For 8 crystals with the cubic perovskite structure, the density, formation energy, lattice parameter a and transverse speed of sound were computed with MACE-MPA-0. The program used was MACE 0.3.16. The table summarises the results.

```
crystal	density (g/cm³)	formation energy (eV/atom)	a (Å)	transverse speed of sound (km/s)
AlBiO3	8.5	-2.1570	3.807	3.472
InPbO3	8.3	-1.0754	4.207	2.097
TiInO3	5.7	-2.2042	3.938	3.489
CaSnO3	5.1	-2.2303	4.068	4.035
SrZrO3	5.1	-3.3514	4.196	4.151
CaGeO3	4.9	-2.3287	3.787	4.866
CaSiO3	4.1	-2.9446	3.603	6.416
LiNbO3	3.9	-2.4642	3.994	4.621
```

The table suggests an inverse connection between transverse speed of sound and density. Crystals with a higher transverse speed of sound usually show a lower density. The trend does not hold for AlBiO3 and InPbO3. Although the transverse speed of sound of AlBiO3 is higher (3.472 km/s compared with 2.097 km/s), its density of 8.5 g/cm³ is higher than the 8.3 g/cm³ of InPbO3.

Although AlBiO3 and TiInO3 have almost equal transverse speed of sound, 3.472 km/s and 3.489 km/s, their values of density are clearly different, 8.5 g/cm³ and 5.7 g/cm³. Among these crystals, the transverse speed of sound is highest for CaSiO3 and lowest for InPbO3, with values of 6.416 km/s and 2.097 km/s respectively. In the series CaSiO3 6.416 km/s, CaGeO3 4.866 km/s, CaSnO3 4.035 km/s, a single element is replaced by the next one down its group, and each replacement lowers the transverse speed of sound.